# The mean nearest-neighbour distance, maximum zone-centre phonon frequency without LO shift and formation energy of crystals of space group Pmmn

We have now completed MACE-MPA-0 calculations in MACE for 19 crystals of space group Pmmn, and the table below gives the resulting mean nearest-neighbour distance, maximum zone-centre phonon frequency without LO shift and formation energy for each of them.

| crystal | mean nearest-neighbour distance (Å) | max. phonon at Γ, no LO shift (cm⁻¹) | formation energy (eV/atom) |
|---|---|---|---|
| Nb2O5 | 1.886 | 931 | -2.7369 |
| RuB2 | 1.906 | 688 | -0.3074 |
| CrAl2N3 | 2.018 | 655 | -0.9201 |
| Ti2SiC | 2.178 | 628 | -0.5908 |
| YAlN2 | 2.131 | 598 | -1.2714 |
| Hf2SiC | 2.336 | 567 | -0.6648 |
| MgHgO2 | 2.124 | 547 | -1.5124 |
| Nb2SiC | 2.253 | 528 | -0.3928 |
| ZnCuO2 | 2.127 | 420 | -0.9494 |
| HfTaSi2 | 2.629 | 383 | -0.3525 |
| Pd4SiGe | 2.484 | 334 | -0.4745 |
| HfPd4Si | 2.544 | 289 | -0.6543 |
| NiPtGe | 2.397 | 251 | -0.2825 |
| Ge2SeS | 2.597 | 227 | -0.2073 |
| TiAgPd2 | 2.784 | 216 | -0.4155 |
| Cu3Sn | 2.636 | 195 | 0.0046 |
| Pb2SeS | 3.026 | 188 | -0.5584 |
| Sn2SeS | 2.936 | 184 | -0.4172 |
| In3Sn | 3.321 | 97 | 0.0155 |

Among these crystals, Nb2O5 has the highest maximum zone-centre phonon frequency without LO shift, at 931 cm⁻¹, while In3Sn has the lowest, at 97 cm⁻¹. The table suggests that a larger mean nearest-neighbour distance goes, more often than not, with a lower maximum zone-centre phonon frequency without LO shift. Against this trend, Ti2SiC combines a larger mean nearest-neighbour distance than MgHgO2 (2.178 Å versus 2.124 Å) with a maximum zone-centre phonon frequency without LO shift that is higher (628 cm⁻¹ versus 547 cm⁻¹). For the series Ge2SeS 227 cm⁻¹, Sn2SeS 184 cm⁻¹, Pb2SeS 188 cm⁻¹, in which one element is exchanged for heavier members of its group, the maximum zone-centre phonon frequency without LO shift changes direction along the way.